We ran PBE calculations in CP2K 2026.2 for 14 films with (110) faces. The table gives the resulting ionisation energy, electron affinity and minimum direct gap for each of them. The crystal structures were relaxed beforehand with r2SCAN.

| crystal | crystal structure | film | ionisation energy (eV) | electron affinity (eV) | minimum direct gap (eV) |
|---|---|---|---|---|---|
| ZrCoBi(110) | half-Heusler | 8.8 Å | 4.050 | 3.786 | 0.29 |
| Ge(110) | diamond | 14.3 Å, H-capped | 4.276 | 3.743 | 0.87 |
| Al7Sb2As5(110) | – | 14 Å, Sb at the surface | 4.727 | 4.337 | 1.02 |
| InAgS2(110) | I-42d | 8.4 Å | 5.836 | 4.536 | 1.30 |
| GaCuS2(110) | I-42d | 5.6 Å | 5.498 | 4.446 | 1.37 |
| InAgSe2(110) | I-42d | 6.4 Å | 5.673 | 4.222 | 1.45 |
| Si3Ge(110) | Cmcm | 6.3 Å, H-capped | 4.838 | 3.319 | 1.57 |
| Rb2Se(110) | antifluorite | 5.7 Å | 3.110 | 1.534 | 1.63 |
| LiMgAs(110) | half-Heusler | 4.4 Å | 4.665 | 2.999 | 1.77 |
| LaSO(110) | Cmce | 10.7 Å | 3.502 | 1.712 | 1.97 |
| Ba2YTaO6(110) | Fm-3m | 8.9 Å | 5.304 | 3.098 | 2.21 |
| AgGaS2(110) | I-42d | 4.1 Å | 6.346 | 3.777 | 2.76 |
| RbBr(110) | rock salt | 14.9 Å | 5.402 | 1.711 | 3.69 |
| Rb2SiF6(110) | Fm-3m | 9.2 Å | 8.072 | 1.519 | 6.55 |

The electron affinity and the minimum direct gap pull in opposite directions. A larger electron affinity usually means a smaller minimum direct gap. An exception to this trend shows up with AgGaS2(110) and Rb2Se(110). Although AgGaS2(110) has the larger electron affinity of the two (3.777 eV against 1.534 eV), its minimum direct gap is larger, at 2.76 eV against 1.63 eV.

For the 3 entries that contain rubidium, the mean electron affinity comes to 1.588 eV, while the remaining crystals average 3.634 eV. At the top of the range, the electron affinity of InAgS2(110) is largest, at 4.536 eV. At the bottom sits Rb2SiF6(110), with 1.519 eV.